**Comparing films that contain oxygen by minimum direct gap, surface energy and electron affinity**

Here we collect 13 films that contain oxygen and their minimum direct gap, surface energy and electron affinity. Every value was calculated with PBE+D3, using CP2K 2026.2.

```
crystal        crystal structure    film  minimum direct gap (eV)  surface energy (J/m²)  electron affinity (eV)
GeSnO4(010)                 Cmmm  10.0 Å                      0.7                   1.27                     6.5
SnO2(001)                 rutile   4.8 Å                      0.5                   2.13                     5.9
GeO2(001)               P4_12_12   7.2 Å                      2.1                   1.49                     5.8
AlNO4(100)                  P2_1  11.6 Å                      1.9                  -0.43                     5.7
TeO2(001)               P4_32_12   5.6 Å                      1.0                   0.98                     5.5
Cd2As2O7(110)               C2/m  11.1 Å                      2.0                   0.56                     5.4
SiGeO4(010)                   Pc  15.3 Å                      1.6                   1.79                     5.2
BAsO4(100)                   I-4   4.5 Å                      2.7                   1.30                     3.6
Bi2SO2(100)               I4/mmm   3.8 Å                      1.6                   0.57                     3.6
LaCuSeO(100)              P4/nmm   4.1 Å                      1.2                   0.88                     2.9
Al2O3(100)                  C2/m  17.4 Å                      4.6                   0.93                     2.4
SrCO3(010)                  Pnma  10.3 Å                      3.6                   1.00                     2.4
LaLuO3(11-20)               P3m1   7.5 Å                      3.0                   1.27                     1.3
```

In terms of surface energy, AlNO4(100) sits at the low end with -0.43 J/m² and SnO2(001) at the high end with 2.13 J/m². The surface energy and the electron affinity show no obvious trend against each other in this set.